The table contains 12 films that contain zinc. For each crystal it shows the density of states near the Fermi level and surface energy, calculated with PBEsol in FLEUR.

```
crystal         crystal structure    film  DOS within 0.2 eV of the Fermi level (states/eV per atom)  surface energy (J/m²)
Li2ZnGe(110)                F-43m  10.8 Å                                                      0.152                    0.8
LiZn(110)               CsCl type  17.2 Å                                                      0.344                    0.7
ZnCu2Hg(110)                 Pmmm   8.6 Å                                                      0.344                    1.0
ZnCu(110)               CsCl type  10.3 Å                                                      0.345                    1.4
ZnNiSn2(10-10)              P-3m1  14.4 Å                                                      0.438                    1.0
Zn2NiCu(110)                 Pmmm   6.3 Å                                                      0.452                    1.5
ZnNiTe2(10-10)              P-3m1   3.7 Å                                                      0.467                    0.5
ZnCuPt2(110)              Heusler   6.4 Å                                                      0.522                    1.8
ZnFeNi2(110)                 Pmmm   8.1 Å                                                      0.715                    2.0
Sc2ZnPb(110)               P4/mmm   4.9 Å                                                      0.893                    1.0
ZnRu2Si(110)               P4/mmm   8.2 Å                                                      1.035                    2.2
Zr4ZnPt(100)                 C2/m  21.7 Å                                                      1.036                    2.2
```

The surface energy and the density of states near the Fermi level tend to rise together: a higher surface energy usually goes with a higher density of states near the Fermi level. Compare ZnCu2Hg(110) and ZnNiTe2(10-10). ZnCu2Hg(110) has the higher surface energy, 1.0 J/m² against 0.5 J/m². Its density of states near the Fermi level, however, is lower: 0.344 states/eV per atom against 0.467 states/eV per atom.